We calculated the band gaps of 12 crystals that contain sulfur at the GLLB-SC level with GPAW 26.7.0. The values are listed in the table below. The crystal structures had previously been relaxed with PBE+D3(BJ). The mean atomic mass requires no calculation, being determined by the composition of each crystal.

```
crystal      structure  band gap (eV)  mean atomic mass (u)
Mo4TeSe6S           Pm          0.974                  84.8
WMoTe2S2          P3m1          0.714                  99.9
Zr3TiSe4S4        P3m1          0.673                  63.8
Bi2TeSeS           R3m          0.495                 131.3
TiSn2SeS5         P3m1          0.544                  58.3
W3MoSe5S3         P3m1          0.674                  94.9
WMoTeS3           P3m1          0.819                  83.9
W2Mo2Se7S         P3m1          1.057                  95.4
Bi2Sb2Se3S3        R3m          0.820                  99.5
WMo2Se2S4           Cm          1.236                  73.5
Mo2Se3S         Pmn2_1          1.137                  76.8
Mo2Se3S          P-3m1          0.732                  76.8
```

WMo2Se2S4 shows the largest band gap of all entries, 1.236 eV. At the other end of the range lies Bi2TeSeS, with 0.495 eV. Within this set, the mean atomic mass shows no systematic dependence on the band gap. The mean band gap is 0.918 eV for the 8 crystals that contain molybdenum and 0.633 eV for those that do not.